## Status of the density, formation energy, volume per atom and effective electron mass calculations for crystals of space group P-62m

The table below lists the density, formation energy, volume per atom and effective electron mass I have calculated so far for 6 crystals of space group P-62m, using r2SCAN in the unnamed code.

| crystal | density (g/cm³) | formation energy (eV/atom) | volume per atom (Å³) | electron mass (mₑ) |
|---|---|---|---|---|
| Ca6SeS5 | 2.8 | -2.3570 | 23.906 | 0.51 |
| Mg6SeS5 | 2.9 | -1.6213 | 18.163 | 0.42 |
| Ca2AsH3O6 | 3.2 | -1.7637 | 10.852 | 0.58 |
| Li5AgTe3 | 3.8 | -0.7828 | 25.694 | 0.54 |
| Mg6Se5S | 3.9 | -1.4781 | 20.070 | 0.38 |
| Cd6SeS5 | 6.0 | -0.6829 | 21.036 | 0.12 |

- Among these results, Ca6SeS5 has the lowest density (2.8 g/cm³) and Cd6SeS5 the highest density (6.0 g/cm³).
- On the whole, a higher formation energy is mostly found in the crystals whose density is higher.
- The trend fails for Ca2AsH3O6 and Mg6SeS5. Ca2AsH3O6 leads in density, 3.2 g/cm³ to 2.9 g/cm³, and yet its formation energy of -1.7637 eV/atom is lower than the -1.6213 eV/atom of Mg6SeS5.